For 18 titanium-doped crystals I have computed the maximum gap near the Fermi level, distance to the site's neighbours and change in volume per atom with PBEsol, using VASP 6.6.1. The results are collected in the table below.

| crystal | crystal structure | defect | max. gap near the Fermi level (eV) | mean distance to neighbours (Å) | change in volume (%) |
|---|---|---|---|---|---|
| Al2In2Sb3As | Pmm2 | Ti-doped, cell of 32 atoms | 0.3 | 2.612 | -0.8 |
| Y2MgS4 | spinel | Ti-doped, cell of 28 atoms | 1.2 | 2.513 | -2.8 |
| GaInAs2 | P-4m2 | Ti-doped, cell of 32 atoms | 0.3 | 2.500 | 0.4 |
| AlInS3 | R3c | Ti-doped, cell of 30 atoms | 1.1 | 2.464 | -1.3 |
| ZnS | P6_3mc | Ti-doped, cell of 36 atoms | 1.8 | 2.392 | 0.9 |
| AgGaS2 | I-42d | Ti-doped, cell of 32 atoms | 1.1 | 2.322 | 0.5 |
| ZrO2 | P2_1/c | Ti-doped, cell of 24 atoms | 3.0 | 2.088 | -1.9 |
| CuCrO2 | C2/m | Ti-doped, cell of 32 atoms | 0.9 | 2.004 | 0.5 |
| ZrHfO4 | Cmmm | Ti-doped, cell of 24 atoms | 2.8 | 1.989 | -2.4 |
| Hf2SN2 | P-3m1 | Ti-doped, cell of 30 atoms | 0.6 | 1.989 | -1.0 |
| Ta2O5 | Cmmm | Ti-doped, cell of 28 atoms | 2.1 | 1.980 | -0.6 |
| LiTaO3 | R3c | Ti-doped, cell of 40 atoms | 3.5 | 1.969 | -0.5 |
| GeSn3O8 | P2 | Ti-doped, cell of 24 atoms | 1.9 | 1.967 | -2.1 |
| WO3 | P4/ncc | Ti-doped, cell of 32 atoms | 0.4 | 1.952 | 0.0 |
| SiGeO4 | Cmmm | Ti-doped, cell of 24 atoms | 1.9 | 1.923 | 1.5 |
| NaLiNb2O6 | R3 | Ti-doped, cell of 40 atoms | 3.9 | 1.860 | -0.8 |
| ZrGeO4 | I4_1/a | Ti-doped, cell of 24 atoms | 3.4 | 1.844 | 0.6 |
| ZrHfSi2O8 | I-4m2 | Ti-doped, cell of 36 atoms | 4.2 | 1.775 | 2.0 |

Of the crystals in the table, Ti-doped Al2In2Sb3As has the largest distance to the site's neighbours, 2.612 Å, and Ti-doped ZrHfSi2O8 the smallest, 1.775 Å. Looking down the table, I see that the crystals with a larger distance to the site's neighbours mostly show a smaller maximum gap near the Fermi level. Consider Ti-doped ZrO2 and Ti-doped WO3. The distance to the site's neighbours is 2.088 Å for Ti-doped ZrO2 and 1.952 Å for Ti-doped WO3, so Ti-doped ZrO2 has the larger distance to the site's neighbours. Its maximum gap near the Fermi level, however, is larger: 3.0 eV, as against 0.4 eV. A further exception concerns Ti-doped ZnS and Ti-doped Hf2SN2: Ti-doped ZnS has the larger distance to the site's neighbours (2.392 Å against 1.989 Å), yet its maximum gap near the Fermi level of 1.8 eV is larger than the 0.6 eV of Ti-doped Hf2SN2. I have separated the 3 crystals that contain indium from the rest. Their mean distance to the site's neighbours is 2.525 Å, against 2.038 Å for the others.